This table covers 9 films that contain nickel. Their density of states near the Fermi level and work function were calculated in VASP 6.6.1 at the RPBE level. Prior to these calculations, each structure was relaxed using PBE.

| crystal | crystal structure | film | DOS within 0.2 eV of the Fermi level (states/eV per atom) | work function (eV) |
|---|---|---|---|---|
| Ni2SiGe(010) | Pmc2_1 | 17.3 Å | 0.44 | 4.17 |
| TiNiSiGe(100) | Pmn2_1 | 7.7 Å | 0.57 | 4.19 |
| LaNiBN(001) | P4/nmm | 7.5 Å | 0.62 | 1.96 |
| NiPtSi2(100) | Pmn2_1 | 3.5 Å | 0.63 | 4.46 |
| CoNiGe2(010) | Pmn2_1 | 10.7 Å | 0.83 | 4.51 |
| HfNi2Si2(100) | I4/mmm | 7.5 Å | 0.84 | 4.55 |
| Ni3S2(0001) | R32 | 7.1 Å | 1.14 | 5.15 |
| NiPd(11-20) | WC type | 8.1 Å | 1.59 | 4.48 |
| Ni3Pt(001) | C2/c | 7.3 Å | 1.70 | 4.91 |

Broadly, a larger work function goes with a higher density of states near the Fermi level in this set. Compare HfNi2Si2(100) and NiPd(11-20): HfNi2Si2(100) has the larger work function, 4.55 eV against 4.48 eV, yet its density of states near the Fermi level of 0.84 states/eV per atom is lower than the 1.59 states/eV per atom found for NiPd(11-20).